I ran SevenNet-l3i5 calculations in SevenNet for 16 crystals that contain germanium. The table gives their density, elastic constant C11 and Debye temperature.

| crystal | structure | density (g/cm³) | C11 (GPa) | elastic Debye temperature (K) |
|---|---|---|---|---|
| TiGeO3 | cubic perovskite | 4.8 | 354.5 | 614 |
| Ba2HfGeO6 | P4/mmm | 7.5 | 281.6 | 503 |
| Al2Ni9Ge | P-3m1 | 8.0 | 321.0 | 458 |
| ZrGeO3 | cubic perovskite | 4.9 | 301.1 | 457 |
| Ba2GePbO6 | P4/mmm | 7.4 | 209.2 | 425 |
| Si7Ge5 | P3m1 | 3.6 | 140.6 | 403 |
| Mg4SiGe | P4/mmm | 2.5 | 88.6 | 372 |
| ZnCdGeSnO6 | R3 | 6.5 | 267.7 | 366 |
| Ru4Si3Ge | R3 | 8.5 | 233.4 | 347 |
| Ge2SnS3 | P-3m1 | 4.6 | 95.7 | 299 |
| TaNb3Zn2Ge4Sb2 | I4mm | 8.4 | 246.1 | 298 |
| Si3Ge5Sn2 | I-4m2 | 4.6 | 107.9 | 274 |
| TaNb3In2Ge4Sb2 | I4mm | 8.7 | 250.7 | 265 |
| Zr3Hf3AlGe | R-3 | 9.4 | 153.8 | 247 |
| FeGe2 | P4/mmm | 7.6 | 123.0 | 240 |
| SiGeSn2 | R3m | 5.0 | 73.3 | 211 |

The highest Debye temperature belongs to TiGeO3, with 614 K. The lowest belongs to SiGeSn2, with 211 K. Crystals with a higher Debye temperature mostly have a higher elastic constant C11 as well. It is a tendency, not a strict rule. Compare Mg4SiGe with TaNb3In2Ge4Sb2. Mg4SiGe has the higher Debye temperature of the two, 372 K against 265 K. Its elastic constant C11 is still lower, 88.6 GPa against 250.7 GPa. Split the table by whether the crystals contain oxygen. The 5 that do average 473 K in Debye temperature, the others 310 K.